Calculated maximum zone-centre phonon frequency without LO shift and minimum direct gap of crystals of three elements

For 11 crystals of three elements, the maximum zone-centre phonon frequency without LO shift and minimum direct gap were calculated with PW91 using SIESTA. The results are given in the table below.

\begin{tabular}{lrrr}
\hline
crystal & structure & max. phonon at Γ, no LO shift (cm⁻¹) & minimum direct gap (eV) \\
\hline
ScH2F & P4/mmm & 1473.2 & 2.22 \\
B2SbAs & P3m1 & 649.0 & 0.99 \\
InBP2 & P-4m2 & 630.1 & 0.54 \\
BaSb2O6 & P-31m & 614.2 & 2.73 \\
Sc3InN4 & P4/mmm & 602.8 & 0.35 \\
Al4As3P & Cm & 406.9 & 1.83 \\
NaLiS & half-Heusler & 258.3 & 3.07 \\
Na3LiI4 & P-43m & 255.0 & 4.02 \\
SrSnS2 & Pmm2 & 223.6 & 0.47 \\
Zn2TeSe & P3m1 & 210.9 & 0.68 \\
Na3CuI4 & P-43m & 172.7 & 2.36 \\
\hline
\end{tabular}

Within this table, the minimum direct gap could not be predicted from the maximum zone-centre phonon frequency without LO shift. A similar maximum zone-centre phonon frequency without LO shift did not imply a similar minimum direct gap: BaSb2O6 (614.2 cm⁻¹) and Sc3InN4 (602.8 cm⁻¹) had values of minimum direct gap of 2.73 eV and 0.35 eV, respectively. The minimum direct gap ranged from 0.35 eV for Sc3InN4 to 4.02 eV for Na3LiI4. The mean minimum direct gap was 3.15 eV among the 3 crystals that contain sodium and 1.23 eV among those that did not.